## Crystals of three elements: maximum zone-centre phonon frequency without LO shift, longitudinal speed of sound, elastic constant C12 and estimated Vickers hardness

For 10 crystals of three elements I calculated the maximum zone-centre phonon frequency without LO shift, longitudinal speed of sound, elastic constant C12 and estimated Vickers hardness with PET-OMAD-S, using UPET, and collected the results in the table below.

| crystal | structure | max. phonon at Γ, no LO shift (cm⁻¹) | longitudinal speed of sound (km/s) | C12 (GPa) | estimated Vickers hardness (GPa) |
|---|---|---|---|---|---|
| AlIn6Sb7 | R3m | 304.9 | 3.6 | 27.6 | 3 |
| InAlSb2 | P3m1 | 295.6 | 3.9 | 33.2 | 3 |
| Ga2PN | P-4m2 | 511.0 | 6.3 | 37.7 | 10 |
| In3As2N | I-4m2 | 382.6 | 4.3 | 37.9 | 4 |
| Al3SbAs2 | P3m1 | 354.1 | 5.2 | 38.3 | 5 |
| In4SbAs3 | I-42m | 214.9 | 3.9 | 40.5 | 4 |
| In3BSb4 | P-43m | 443.4 | 3.7 | 41.0 | 3 |
| Al2AsP | P2_13 | 412.4 | 6.2 | 48.3 | 6 |
| GaIn3N4 | P-4m2 | 600.4 | 5.7 | 64.8 | 9 |
| GaB3P4 | P-43m | 701.0 | 8.7 | 87.0 | 14 |

- The longitudinal speed of sound ranges from 3.6 km/s for AlIn6Sb7 up to 8.7 km/s for GaB3P4.
- Estimated Vickers hardness and longitudinal speed of sound broadly move in the same direction in this set: a higher estimated Vickers hardness tends to come with a higher longitudinal speed of sound.
- For GaIn3N4 and Al2AsP, the estimated Vickers hardness is 9 GPa and 6 GPa, and the longitudinal speed of sound is 5.7 km/s and 6.2 km/s. Here the crystal with the higher estimated Vickers hardness has the lower longitudinal speed of sound, against the tendency.
- The 3 crystals that contain phosphorus have a mean longitudinal speed of sound of 7.1 km/s, and the rest have a mean of 4.3 km/s.